For 9 antimony-doped crystals, the substitution energy, change in volume per atom and distance to the site's neighbours given below were computed with VASP 6.6.1 at the PBE+D3(BJ) level.

```
crystal    crystal structure                                                                defect  substitution energy (eV)  change in volume (%)  mean distance to neighbours (Å)
SnS2               CdI2 type  Sb-doped, −2.4% biaxial strain in the (0001) plane, cell of 27 atoms                      1.09                 -0.04                            2.601
Pt3Se4S2                C2/m                                            Sb-doped, cell of 27 atoms                      0.12                  1.61                            2.630
TiSn3Se8               P-3m1                                            Sb-doped, cell of 36 atoms                      0.71                  0.42                            2.754
W2SeS3                 P-6m2                                            Sb-doped, cell of 36 atoms                      2.79                  1.46                            2.762
InSe                P6_3/mmc                                            Sb-doped, cell of 32 atoms                      1.91                  1.02                            2.766
W2TeSe3                 P3m1                                            Sb-doped, cell of 24 atoms                      1.12                 -0.41                            2.780
Mo2TeSe2S               P3m1                                            Sb-doped, cell of 36 atoms                      0.83                 -0.54                            2.783
MoTeS                   P3m1                                            Sb-doped, cell of 36 atoms                      0.99                 -0.25                            2.796
Sn5Se9S                 P3m1                                            Sb-doped, cell of 45 atoms                      1.52                 -0.56                            2.953
```

The largest change in volume per atom in the table, 1.61 %, belongs to Sb-doped Pt3Se4S2, and the smallest, -0.56 %, to Sb-doped Sn5Se9S. The distance to the site's neighbours generally runs counter to the change in volume per atom, being smaller in crystals whose change in volume per atom is larger. This tendency is not without exceptions. Although Sb-doped W2SeS3 has the larger change in volume per atom (1.46 % against -0.04 % for Sb-doped SnS2), its distance to the site's neighbours of 2.762 Å is larger than that of Sb-doped SnS2, 2.601 Å. The 3 crystals that contain tellurium have a mean change in volume per atom of -0.40 %, compared with 0.65 % for the remaining entries. The defects considered are neutral. Their energies are given for atoms exchanged with the pure elements.